### Crystals of space group Imm2 and their calculated band gap and volume per atom

The following table contains band gap and volume per atom for 10 crystals of space group Imm2. The values were calculated with the unnamed code at the r2SCAN level. Mean atomic masses are obtained from the formulas alone and were not calculated.

```
crystal,mean atomic mass (u),band gap (eV),volume per atom (Å³)
TaN,97.48,0.00,13.25
RuTe,114.33,0.00,25.04
NbTe,110.25,0.00,32.23
B3AsN2,22.56,0.39,8.21
CdTe,120.00,1.13,35.25
Al3Sb2P,59.24,1.17,26.14
Ga3AsP2,57.67,1.75,21.04
CeO2,57.37,2.18,13.40
YAl3N4,28.23,2.41,11.62
ScAl3N4,22.74,3.08,10.64
```

Crystals with a higher mean atomic mass tend to have a larger volume per atom as well. An exception is formed by TaN and Ga3AsP2: the mean atomic mass of TaN (97.48 u) is higher than that of Ga3AsP2 (57.67 u), yet its volume per atom (13.25 Å³) is smaller than that of Ga3AsP2 (21.04 Å³). Of all entries, the volume per atom is largest for CdTe (35.25 Å³) and smallest for B3AsN2 (8.21 Å³).